### Table of mean nearest-neighbour distance, minimum direct gap and density for crystals of three elements

The table contains 9 crystals of three elements together with their mean nearest-neighbour distance, minimum direct gap and density, which were calculated with MS2 in VASP 6.6.1.

```
crystal                     mean nearest-neighbour distance (Å)  minimum direct gap (eV)  density (g/cm³)
CsSnCl3 (cubic perovskite)                                 3.01                      0.8            3.470
SrGeO3 (cubic perovskite)                                  2.07                      1.0            6.151
Sc2AlN3 (Immm)                                             2.13                      2.0            4.198
Li2SnN2 (P-3m1)                                            2.09                      2.6            5.384
Ag4Br3Cl (Pm-3m)                                           2.85                      3.1            6.322
LiNbO3 (R3c)                                               1.93                      3.6            4.585
ZrHfO4 (Cmmm)                                              2.08                      3.9            7.338
NaAlO2 (R-3m)                                              2.03                      5.5            3.638
LiAlO2 (R-3m)                                              1.95                      7.3            3.457
```

The minimum direct gap ranged from 0.8 eV for CsSnCl3 to 7.3 eV for LiAlO2. When the crystals were compared, those with a larger mean nearest-neighbour distance mostly had a smaller minimum direct gap. The trend was broken by Ag4Br3Cl and SrGeO3: although the mean nearest-neighbour distance of Ag4Br3Cl (2.85 Å) was larger than that of SrGeO3 (2.07 Å), its minimum direct gap (3.1 eV) was larger than that of SrGeO3 (1.0 eV). With a mean nearest-neighbour distance of 2.07 Å, SrGeO3 was almost level with ZrHfO4, which had 2.08 Å. The minimum direct gap of the two, however, was 1.0 eV and 3.9 eV, a clear difference. Averaged over the 3 crystals that contain aluminium, the minimum direct gap was 4.9 eV. For the other crystals it was 2.5 eV.